A table of Fermi velocity and lattice parameter a for crystals with the rock-salt structure

This table brings together 11 crystals with the rock-salt structure and their Fermi velocity and lattice parameter a. The numbers come from rev-vdW-DF2 calculations run in CP2K 2026.2.

```
crystal  mean Fermi velocity (×10⁵ m/s)   a (Å)
ZrN                              10.195  4.5964
TaC                               9.886  4.4481
YS                                8.868  5.5038
YSe                               8.533  5.7463
NbC                               8.024  4.4908
InP                               7.223  5.5501
TiN                               7.047  4.2370
ScSb                              6.555  5.8829
ZrC                               5.658  4.6893
ZnSe                              4.839  5.3624
VC                                4.641  4.1522
```

The lattice parameter a does not follow the Fermi velocity in any obvious way across this set of crystals. VC 4.641 ×10⁵ m/s, NbC 8.024 ×10⁵ m/s, TaC 9.886 ×10⁵ m/s: along this series, where one element moves down its group, the Fermi velocity rises at every step.